**A table of mean nearest-neighbour distance, density and effective hole mass for crystals that contain scandium**

We start with 6 crystals that contain scandium. Their mean nearest-neighbour distance, density and effective hole mass were calculated with rSCAN in VASP, and the table shows the results.

| crystal | structure | mean nearest-neighbour distance (Å) | density (g/cm³) | hole mass (mₑ) |
|---|---|---|---|---|
| ScAlN2 | R-3m | 2.1120 | 4.2 | 0.485 |
| Sc2TeO2 | I4/mmm | 2.3346 | 5.1 | 0.378 |
| Sc2SO2 | I4/mmm | 2.2574 | 3.6 | 0.638 |
| Sc2SeO2 | I4/mmm | 2.2848 | 4.5 | 0.508 |
| YScN2 | P4/mmm | 2.3529 | 5.1 | 0.366 |
| ScTaO4 | Cmmm | 1.9980 | 6.7 | 2.077 |

The effective hole mass ranges from 0.366 mₑ for YScN2 up to 2.077 mₑ for ScTaO4. A larger mean nearest-neighbour distance and a smaller effective hole mass tend to go together in these crystals, even if not every crystal fits the pattern. Sc2SO2 and ScAlN2 are an example that does not fit. Although the mean nearest-neighbour distance of Sc2SO2 is larger (2.2574 Å, versus 2.1120 Å for ScAlN2), its effective hole mass is larger (0.638 mₑ, versus 0.485 mₑ). For Sc2SO2 0.638 mₑ, Sc2SeO2 0.508 mₑ, Sc2TeO2 0.378 mₑ, where one element is replaced by the next one down the same group, the effective hole mass goes down at each step.